### Substitution energy and density of states near the Fermi level of oxygen-doped crystals

Using PBE as implemented in VASP 6.6.1, we computed the substitution energy and density of states near the Fermi level of 12 oxygen-doped crystals, and the table shows them side by side.

| crystal | crystal structure | defect | substitution energy (eV) | DOS within 0.4 eV of the Fermi level (states/eV per atom) |
|---|---|---|---|---|
| TaNbN | P31m | O-doped, cell of 27 atoms | -0.4 | 0.437 |
| TaW2Mo2N5 | P3m1 | O-doped, cell of 40 atoms | -0.5 | 0.459 |
| Zr4HfC2N3 | Cm | O-doped, cell of 30 atoms | -3.1 | 0.270 |
| LiC6 | P6/mmm | O-doped, cell of 28 atoms | 2.0 | 0.111 |
| MoN | P6_3/mmc | O-doped, cell of 32 atoms | -0.5 | 0.479 |
| WMo3N4 | P-3m1 | O-doped, cell of 32 atoms | -0.5 | 0.463 |
| Hf4CN3 | Pm-3m | O-doped, cell of 32 atoms | -1.2 | 0.275 |
| ZrTiN2 | P4/mmm | O-doped, cell of 32 atoms | -1.6 | 0.425 |
| CrMo7N8 | Cm | O-doped, cell of 32 atoms | -1.4 | 0.420 |
| Nb4PC2S | P-6m2 | O-doped, +2.4% biaxial strain in the (0001) plane, cell of 32 atoms | -1.0 | 0.437 |
| Ti2NCl | P-6m2 | O-doped, cell of 36 atoms | -1.7 | 0.589 |
| ZrTi3N4 | Cmmm | O-doped, cell of 32 atoms | -1.8 | 0.424 |

No other crystal in the table reaches the density of states near the Fermi level of O-doped Ti2NCl, 0.589 states/eV per atom, and none falls below that of O-doped LiC6, 0.111 states/eV per atom. Knowing the substitution energy of a crystal here says little about its density of states near the Fermi level. The 4 crystals that contain carbon have a mean density of states near the Fermi level of 0.273 states/eV per atom, against 0.462 states/eV per atom for the rest.

The energies given are those of neutral defects, where atoms are exchanged with the pure elements.